Table of minimum direct gap and surface energy for films that contain germanium

This table holds calculated minimum direct gap and surface energy for 13 films that contain germanium, obtained with PBEsol in Quantum ESPRESSO 7.5.

| crystal | crystal structure | film | minimum direct gap (eV) | surface energy (J/m²) |
|---|---|---|---|---|
| Sc2HfGeO7(010) | Cm | 8.8 Å | 4.0 | 1.16 |
| HfGeO4(001) | P2/c | 7.4 Å | 2.6 | 1.20 |
| PtGeO3(010) | Cc | 5.9 Å | 0.5 | 1.33 |
| Si2GeC(100) | Pmn2_1 | 9.9 Å | 0.5 | 0.69 |
| CaGeN2(110) | I-42d | 7.7 Å | 2.0 | 1.42 |
| SiGeN2O(010) | Cm | 4.5 Å | 0.9 | 2.13 |
| GeS2(110) | I-42d | 9.8 Å | 2.0 | 0.59 |
| Ca2Ge2Te3Se3(010) | Cm | 4.8 Å | 1.3 | 0.25 |
| Ge2SnO6(001) | C2/c | 10.6 Å | 1.2 | 1.39 |
| MgGeN2(11-20) | R3m | 8.0 Å | 0.7 | 1.26 |
| TiGeO4(001) | P-42_1m | 11.8 Å | 1.6 | 1.95 |
| Na3AlGeSe(010) | Ima2 | 20.6 Å | 0.6 | 0.27 |
| GeSnTe2(010) | Cm | 4.3 Å | 0.6 | 0.27 |

No clear relation between surface energy and minimum direct gap showed up in this table.